The band gap and ionisation energy of 10 films with (010) faces are listed in the table below. All values were calculated at the PBE+D3 level with CP2K. The atomic positions and cell parameters had been optimized with PBEsol before these calculations were performed.

```
crystal	crystal structure	film	band gap (eV)	ionisation energy (eV)
Si2N2O(010)	–	8 Å, N at the surface	3.03	6.567
Li2Ga2Se3S(010)	Cm	5.9 Å	1.54	5.799
SnO2(010)	Pbca	4.8 Å	2.43	8.402
SrCa3O4(010)	C2/m	5.2 Å	1.37	3.109
Zn2Cd2TeSe3(010)	Cm	6.3 Å	1.86	5.590
BiF3(010)	Pnma	10.8 Å	4.58	8.529
Ge7C(010)	Cm	3.8 Å	0.66	4.996
MgZnO2(010)	Cm	6.5 Å	2.10	5.771
Cd2SnO4(010)	Pbam	10.0 Å	0.72	5.949
MgZn3O4(010)	Cm	6.5 Å	1.84	5.894
```

A higher ionisation energy is generally accompanied by a larger band gap, although the trend is not strict. A deviation is observed for Cd2SnO4(010) compared with Zn2Cd2TeSe3(010). Its ionisation energy is higher (5.949 eV against 5.590 eV), but its band gap (0.72 eV) is smaller than that of Zn2Cd2TeSe3(010) (1.86 eV). Among the crystals considered, BiF3(010) has the highest ionisation energy, at 8.529 eV, while the lowest ionisation energy, 3.109 eV, is obtained for SrCa3O4(010). For SnO2(010) and BiF3(010), the ionisation energy is practically identical, at 8.402 eV and 8.529 eV, whereas the band gap differs markedly, at 2.43 eV and 4.58 eV.